Calculated values of work function and density of states near the Fermi level for 16 films with (11-20) faces that contain nitrogen are collected in the table. All calculations used r2SCAN and were run in the unnamed plane-wave code.

```
crystal,crystal structure,film,work function (eV),DOS within 0.2 eV of the Fermi level (states/eV per atom)
VMoN2(11-20),P6_3/mmc,4.2 Å,3.96,0.73
TiW2CN2(11-20),P-6m2,4.3 Å,4.20,0.68
Ti2AlN(11-20),P6_3/mmc,7.5 Å,3.29,0.60
TiNb3C2N2(11-20),P-6m2,7.6 Å,3.99,0.58
Ti2CN(11-20),R-3m,6.0 Å,3.61,0.56
ZrNbN2(11-20),P-6m2,7.7 Å,3.90,0.55
Ta2N(11-20),P-31m,10.5 Å,3.89,0.54
MoN(11-20),WC type,12.8 Å,4.33,0.53
HfVN2(11-20),P-6m2,7.3 Å,3.94,0.52
ZrHfTiN3(11-20),P3m1,6.3 Å,3.13,0.49
HfWN2(11-20),P-6m2,8.8 Å,4.34,0.46
WN(11-20),WC type,8.5 Å,4.49,0.46
WMoN2(11-20),P3m1,7.3 Å,4.13,0.43
YNbN2(11-20),P6_3/mmc,4.7 Å,3.13,0.43
NbMoN2(11-20),P-6m2,8.7 Å,4.23,0.38
TaMoCN(11-20),P-6m2,5.4 Å,3.95,0.27
```

The 4 crystals that contain tungsten have a mean work function of 4.29 eV, the others one of 3.78 eV. Across the table, the work function varies without evident dependence on the density of states near the Fermi level.